## Calculated band gap, density, formation energy and lattice parameter a of crystals of space group Pmmn that contain oxygen

The band gap, density, formation energy and lattice parameter a given here for 7 crystals of space group Pmmn that contain oxygen are calculated values (optB88-vdW, SIESTA 5.4.2).

| crystal | band gap (eV) | density (g/cm³) | formation energy (eV/atom) | a (Å) |
|---|---|---|---|---|
| ZnCu2O3 | 0.000 | 6.4 | −1.0026 | 4.0188 |
| FeClO | 0.000 | 3.7 | −1.2108 | 3.3021 |
| Sb2O3 | 0.762 | 5.8 | −1.2696 | 3.4344 |
| CaCu2O3 | 0.000 | 4.8 | −1.6231 | 4.1789 |
| MgCdO2 | 1.085 | 6.0 | −2.2644 | 3.1606 |
| MgZnO2 | 2.446 | 5.1 | −2.4976 | 3.0352 |
| CaMgO2 | 4.256 | 3.4 | −3.2718 | 3.1819 |

With some exceptions, the crystals with a larger lattice parameter a are those with a smaller band gap. Although the lattice parameter a of Sb2O3 (3.4344 Å) is larger than that of FeClO (3.3021 Å), the band gap of Sb2O3 (0.762 eV) is larger than that of FeClO (0.000 eV). The 3 crystals that contain magnesium have a mean lattice parameter a of 3.1259 Å, compared with 3.7335 Å for the others. Among the listed crystals, the lattice parameter a is largest for CaCu2O3 (4.1789 Å) and smallest for MgZnO2 (3.0352 Å). MgCdO2 and CaMgO2 have nearly the same lattice parameter a (3.1606 Å and 3.1819 Å) but clearly different values of band gap (1.085 eV and 4.256 eV).